Maximum atomic spin moment, Drude plasma energy and mean nearest-neighbour distance of crystals of space group I4mm

For 10 crystals of space group I4mm, the maximum atomic spin moment, Drude plasma energy and mean nearest-neighbour distance given below were calculated with PBEsol, using VASP. Some of the crystals considered exist only on paper, and calculations of this type do not show whether all of them can be produced.

| crystal | max. spin moment of an atom (μB) | Drude plasma energy (eV) | mean nearest-neighbour distance (Å) |
|---|---|---|---|
| CoIrRu | 0.84 | 7.3 | 2.558 |
| CoRhRu | 0.68 | 7.0 | 2.536 |
| Nb2VCN2 | 0.00 | 6.9 | 2.093 |
| CoNiCu | 1.63 | 6.1 | 2.425 |
| ZrHfCrN3 | 2.53 | 6.1 | 2.111 |
| CoNiRu | 0.86 | 6.1 | 2.478 |
| FeCoPt | 2.72 | 6.0 | 2.493 |
| FeCoPd | 2.76 | 5.6 | 2.454 |
| Hf2VCN2 | 0.42 | 5.0 | 2.129 |
| TiAlRu | 0.39 | 3.0 | 2.598 |

The Drude plasma energy ranges from 3.0 eV for TiAlRu to 7.3 eV for CoIrRu. For these crystals, the maximum atomic spin moment and the Drude plasma energy appear unrelated. The mean Drude plasma energy is 6.3 eV for the 6 crystals that contain cobalt and 5.2 eV for the rest.